### Calculated ionisation energy and band gap of films with (110) faces

The table lists 15 films with (110) faces with their ionisation energy and band gap. All values were calculated with PBEsol in GPAW with local orbitals.

```
crystal	crystal structure	film	ionisation energy (eV)	band gap (eV)
BeSe(110)	zinc blende	3.6 Å	6.19	4.675
MgSe(110)	zinc blende	8.4 Å	6.40	2.745
SnSiO4(110)	C222_1	5.1 Å	8.09	2.623
ZnS(110)	–	10 Å, S at the surface	6.07	2.429
SiS2(110)	I-42d	11.4 Å	6.41	2.408
Zn5Se2S3(110)	–	10 Å, Se at the surface	5.70	2.154
Si(110)	diamond	3.8 Å, H-capped	5.01	2.143
LiGaS2(110)	Pna2_1	10.1 Å	4.87	1.717
CuInS2(110)	I-42d	3.9 Å	5.26	1.466
Zn5Te2S3(110)	–	10 Å, Te at the surface	4.62	1.355
AgCl(110)	rock salt	9.6 Å	5.42	0.761
Cd5S3O2(110)	–	10 Å, O at the surface	5.45	0.742
InAs(110)	zinc blende	12.9 Å	4.79	0.625
HgSe(110)	–	9 Å, Se at the surface	5.27	0.600
HgTe(110)	zinc blende	11.5 Å	4.77	0.427
```

At the top of the range in ionisation energy is SnSiO4(110), with 8.09 eV. At the bottom is Zn5Te2S3(110), with 4.62 eV. The ionisation energy and the band gap tend to rise together. A higher ionisation energy usually comes with a larger band gap. Cd5S3O2(110) and Si(110) go against this. Cd5S3O2(110) has a higher ionisation energy (5.45 eV against 5.01 eV), yet its band gap is smaller (0.742 eV against 2.143 eV). The mean ionisation energy is 6.50 eV for the 3 crystals that contain silicon, and 5.40 eV for the others.